The table listed the formation energy and degree of spin polarisation near the Fermi level of 8 crystals that contain manganese, calculated with r2SCAN in VASP.

| crystal | structure | formation energy (eV/atom) | degree of spin polarisation (%) |
|---|---|---|---|
| MnCdTe2 | P-3m1 | -0.447 | 91.63 |
| MnFe2CoPt2 | P4/mmm | -0.390 | 36.51 |
| MnGa4Ir3 | Im-3m | -0.326 | 25.29 |
| TiMn2Ga5 | I4/mmm | -0.316 | 24.92 |
| MnCo | CsCl type | -0.147 | 81.83 |
| MnAu2Sn | Heusler | -0.133 | 34.26 |
| ZrMn2 | cubic Laves | -0.009 | 5.18 |
| MnAg2Sn | Heusler | 0.077 | 22.86 |

The highest formation energy was calculated for MnAg2Sn, at 0.077 eV/atom, and the lowest formation energy for MnCdTe2, at -0.447 eV/atom. The crystals with the higher degree of spin polarisation near the Fermi level generally had the lower formation energy. Compared with MnGa4Ir3, MnCo had a higher degree of spin polarisation near the Fermi level, 81.83 % against 25.29 %, but a higher formation energy, -0.147 eV/atom against -0.326 eV/atom, contrary to the tendency.